## Table: minimum direct gap and electronic permittivity of crystals that contain strontium

This table gives calculated values of the minimum direct gap and electronic permittivity for 10 crystals that contain strontium. All calculations were carried out with PBEsol in Quantum ESPRESSO 7.5.

| crystal | structure | minimum direct gap (eV) | electronic relative permittivity |
|---|---|---|---|
| BaSrF4 | P4/mmm | 6.7 | 2.4 |
| Sr2ClF3 | R3m | 5.9 | 2.4 |
| SrCdF4 | P4/nmm | 3.9 | 2.6 |
| Sr2ZrHfO6 | Fm-3m | 3.5 | 4.5 |
| Sr3AsCl3 | Pm-3m | 1.5 | 4.5 |
| Sr2TaGaO6 | I4/m | 4.2 | 4.5 |
| BaSrZrHfO6 | Pmmm | 3.5 | 4.7 |
| SrS2 | I4/mcm | 1.8 | 5.8 |
| NaSrP | half-Heusler | 1.8 | 6.1 |
| SrMg2As2 | P-3m1 | 1.5 | 8.9 |

For the 3 crystals that contain fluorine, the mean minimum direct gap comes to 5.5 eV. For all other crystals it is 2.5 eV. If the crystals are compared in pairs, the one with the higher electronic permittivity usually has the smaller minimum direct gap. Compare BaSrZrHfO6 with Sr3AsCl3: BaSrZrHfO6 has the higher electronic permittivity (4.7 against 4.5) but the larger minimum direct gap (3.5 eV against 1.5 eV).